Memo on maximum zone-centre phonon frequency without LO shift, minimum direct gap, effective hole mass and formation energy of crystals of space group Cm

The maximum zone-centre phonon frequency without LO shift, minimum direct gap, effective hole mass and formation energy of 6 crystals of space group Cm are tabulated below. I obtained them from calculations with LDA, carried out in VASP.

| crystal | max. phonon at Γ, no LO shift (cm⁻¹) | minimum direct gap (eV) | hole mass (mₑ) | formation energy (eV/atom) |
|---|---|---|---|---|
| HfTi2Pb3O9 | 835.2 | 2.314 | 0.50 | -2.760 |
| Mg2HgSeS2 | 361.2 | 1.508 | 0.43 | -1.012 |
| Cs2Pb2Br3Cl3 | 224.8 | 1.507 | 0.19 | -1.576 |
| Al3GaSbAs3 | 360.4 | 1.023 | 0.18 | -0.343 |
| GaAl3As4 | 380.0 | 1.015 | 0.23 | -0.421 |
| Zn2HgSeS2 | 335.1 | 0.696 | 0.19 | -0.607 |

The maximum zone-centre phonon frequency without LO shift ranges from 224.8 cm⁻¹ for Cs2Pb2Br3Cl3 to 835.2 cm⁻¹ for HfTi2Pb3O9. I see a tendency for the effective hole mass to follow the maximum zone-centre phonon frequency without LO shift: where the maximum zone-centre phonon frequency without LO shift is higher, the effective hole mass is mostly larger too. I find that Al3GaSbAs3 and Cs2Pb2Br3Cl3 break the tendency. Al3GaSbAs3 has the higher maximum zone-centre phonon frequency without LO shift (360.4 cm⁻¹ to 224.8 cm⁻¹), while its effective hole mass, 0.18 mₑ, is smaller than that of Cs2Pb2Br3Cl3, 0.19 mₑ. Mg2HgSeS2 and Al3GaSbAs3 have nearly the same maximum zone-centre phonon frequency without LO shift (361.2 cm⁻¹ and 360.4 cm⁻¹) but clearly different effective hole masses (0.43 mₑ and 0.18 mₑ).